# Crystals of space group Pm-3m: calculated density and volume per atom

We calculate the density and volume per atom of 10 crystals of space group Pm-3m with PBEsol+D3(BJ) in SIESTA, and the table below gives the results. The mean atomic mass does not come from the calculations: it follows from the formula.

```
crystal   density (g/cm³)  volume per atom (Å³)  mean atomic mass (u)
Li8S3O                1.8                12.814                    14
Mg3ZnO4               4.5                 9.319                    25
SrMg3O4               4.0                11.720                    28
Na4BrCl3              2.6                21.914                    35
Mg3TeC                4.1                17.359                    43
Sr3MgO4               4.8                15.175                    44
Na4Br3Cl              3.2                23.755                    46
Ca4TeSe3              4.2                25.862                    66
Ca4Te3Se              4.5                28.660                    78
Sr3PbO                6.3                25.761                    97
```

In most cases, a larger volume per atom goes with a higher mean atomic mass. The tendency does not hold for Na4BrCl3 and Sr3MgO4. Although Na4BrCl3 has the larger volume per atom of the two, 21.914 Å³ against 15.175 Å³, its mean atomic mass of 35 u is lower than the 44 u of Sr3MgO4. The mean volume per atom comes to 13.393 Å³ for the 4 crystals that contain magnesium and to 23.128 Å³ for the others.